This table holds band gaps for 10 crystals of space group P3m1. The calculations used HSEsol as implemented in VASP. The structures were relaxed beforehand with PBE+D3(BJ). Unlike the other columns, the mean atomic mass follows directly from the formula.

```
crystal      band gap (eV)  mean atomic mass (u)
ZrPI                  2.09                  83.0
LiScS2                1.53                  29.0
Al3GaTe2SeS           1.27                  64.6
WMoSeS3               1.24                  75.8
CuSbPCl               0.96                  62.9
ZrSn3Se4S4            0.76                  74.3
LaCuBi2Se5            0.59                 112.8
ZrV2Se5S              0.00                  68.9
Ti2SeS3               0.00                  45.1
In2Te3                0.00                 122.5
```

Knowing the band gap of a crystal here does not tell much about its mean atomic mass. Not all of these crystals may be possible to make. Some are known only from calculations.